The table lists the formation energy and volume per atom of 10 crystals of space group C2/m, calculated with MACE-MPA-0+D3(BJ) in MACE 0.3.16. The mean atomic mass is not a calculated result but follows from the formula.

| crystal | mean atomic mass (u) | formation energy (eV/atom) | volume per atom (Å³) |
|---|---|---|---|
| Al2O3 | 20.39 | −3.230 | 9.47 |
| GeSn2Se6 | 87.10 | −0.332 | 24.41 |
| Cd2P2O7 | 36.25 | −2.115 | 12.72 |
| SiSn3O8 | 42.68 | −2.113 | 11.11 |
| GeSnSe4 | 84.54 | −0.297 | 23.50 |
| Mg4ZrTiO8 | 26.02 | −3.106 | 11.38 |
| LiGaCl4 | 36.41 | −1.541 | 21.17 |
| ScIn3Cu4O8 | 48.22 | −1.569 | 13.72 |
| BiSbTeSe2 | 123.26 | −0.291 | 29.12 |
| Sn3Se4S2 | 81.79 | −0.460 | 24.42 |

- Crystals with a higher mean atomic mass tend to have a higher formation energy, though not in every case.
- One exception is GeSn2Se6. It has a higher mean atomic mass than GeSnSe4, 87.10 u against 84.54 u, but a lower formation energy, −0.332 eV/atom against −0.297 eV/atom.
- Crystals that contain selenium, 4 in number, average −0.345 eV/atom in formation energy. The remaining ones average −2.279 eV/atom.